## Poisson's ratios of crystals with the rock-salt structure

This table brings together 9 crystals with the rock-salt structure and reports their Poisson's ratios, which we compute with PBE in CP2K. The calculations play no part in the mean atomic mass, which the formula already gives.

| crystal | mean atomic mass (u) | Poisson's ratio |
|---|---|---|
| PtSi | 111.58 | 0.4208 |
| WC | 97.93 | 0.2947 |
| InP | 72.90 | 0.2874 |
| ScSb | 83.36 | 0.2620 |
| MnTe | 91.27 | 0.2220 |
| YSb | 105.33 | 0.2551 |
| ScS | 38.51 | 0.2718 |
| YAs | 81.91 | 0.2237 |
| CdO | 64.20 | 0.3414 |

Across the table, the Poisson's ratio and the mean atomic mass appear unrelated. MnTe has the lowest Poisson's ratio of the set and PtSi the highest, with 0.2220 and 0.4208.